Density of states near the Fermi level and Fermi velocity for a set of crystals of three elements

Calculations with VASP at the RPBE level furnish the density of states near the Fermi level and Fermi velocity of the 13 crystals of three elements collected in the following table. The crystal structures had previously been relaxed with PBE. Unlike the other columns, the mean atomic mass is fixed by the formula alone and was not calculated.

| crystal | structure | DOS within 0.2 eV of the Fermi level (states/eV per atom) | mean atomic mass (u) | mean Fermi velocity (×10⁵ m/s) |
|---|---|---|---|---|
| SiGe2Pb | R3m | 0.156 | 95 | 6.0 |
| HfMoN2 | P-6m2 | 0.450 | 76 | 4.4 |
| ScVC2 | R-3m | 0.219 | 30 | 4.0 |
| WMoN2 | P3m1 | 0.655 | 77 | 3.1 |
| Ni2SiGe | Pmm2 | 0.323 | 55 | 5.7 |
| InCuTe2 | C2/m | 0.659 | 108 | 5.6 |
| AgAu2Sn | F-43m | 0.279 | 155 | 9.4 |
| MoSiC2 | R3m | 0.398 | 37 | 3.0 |
| Ti2AlGa | Pmmm | 0.829 | 48 | 3.3 |
| ZrWS2 | Pmm2 | 0.547 | 85 | 4.6 |
| Au2PdSn | F-43m | 0.354 | 155 | 8.9 |
| InAu2Sn | F-43m | 0.480 | 157 | 11.2 |
| GaCuTe2 | R-3m | 0.611 | 97 | 6.9 |

On the whole, crystals with a higher Fermi velocity also have a higher mean atomic mass, though the tendency is not without exceptions. The tendency does not hold for SiGe2Pb and InCuTe2. Although the Fermi velocity of SiGe2Pb is higher (6.0 ×10⁵ m/s as against 5.6 ×10⁵ m/s), its mean atomic mass of 95 u is lower than the 108 u of InCuTe2.

A similar departure is seen for ScVC2 relative to WMoN2: with a Fermi velocity of 4.0 ×10⁵ m/s against 3.1 ×10⁵ m/s, ScVC2 has the higher value, and yet its mean atomic mass is lower, 30 u compared with 77 u for WMoN2. A similar Fermi velocity does not guarantee a similar mean atomic mass: Ni2SiGe (5.7 ×10⁵ m/s) and InCuTe2 (5.6 ×10⁵ m/s) have mean atomic masses of 55 u and 108 u respectively. Those crystals that contain tin, 3 in number, average 9.8 ×10⁵ m/s in Fermi velocity, whereas the rest average 4.7 ×10⁵ m/s. The extremes of Fermi velocity are found in InAu2Sn (11.2 ×10⁵ m/s) and MoSiC2 (3.0 ×10⁵ m/s).